Listed are 16 crystals of three elements and their Young's modulus and maximum zone-centre phonon frequency without LO shift. The calculations used EAM and were carried out in LAMMPS 22 Jul 2025.

```
crystal            Young's modulus (GPa)  max. phonon at Γ, no LO shift (cm⁻¹)
TaCo2W2 (I4/mmm)                   212.4                                   224
FeCoPd2 (Heusler)                   80.7                                   229
Ni2PdPt2 (Imm2)                    143.2                                   240
Fe2Co3Ag3 (Pmmm)                   131.6                                   243
TaW2Mo (P2/m)                      319.1                                   243
Co2NiPt3 (Cmmm)                    171.9                                   245
CoCu2Ag (P4/mmm)                   103.1                                   255
Fe2NiAg (P3m1)                     100.9                                   272
Fe2CoCu (Pmmm)                     110.2                                   284
Ni2Cu4Pt (R3m)                     145.5                                   290
Co3NiCu (Imm2)                     176.6                                   299
Co3NiCu2 (Cm)                      171.8                                   307
FeCo2Pd (C2/m)                     140.1                                   309
FeCo2Ni (P4mm)                     155.7                                   312
FeCoNi2 (Cmmm)                     173.1                                   313
Al3Cu2Pt (Fmm2)                     50.6                                   331
```

Knowing the Young's modulus of a crystal here says little about its maximum zone-centre phonon frequency without LO shift. At one end of the maximum zone-centre phonon frequency without LO shift column stands Al3Cu2Pt with 331 cm⁻¹. At the other end stands TaCo2W2 with 224 cm⁻¹. The Young's modulus alone does not settle the maximum zone-centre phonon frequency without LO shift. Co2NiPt3 and Co3NiCu2 are close in Young's modulus (171.9 GPa, 171.8 GPa) yet differ clearly in maximum zone-centre phonon frequency without LO shift (245 cm⁻¹, 307 cm⁻¹). Of the crystals listed, 6 contain copper. Their mean maximum zone-centre phonon frequency without LO shift is 294 cm⁻¹, while the remaining crystals average 263 cm⁻¹.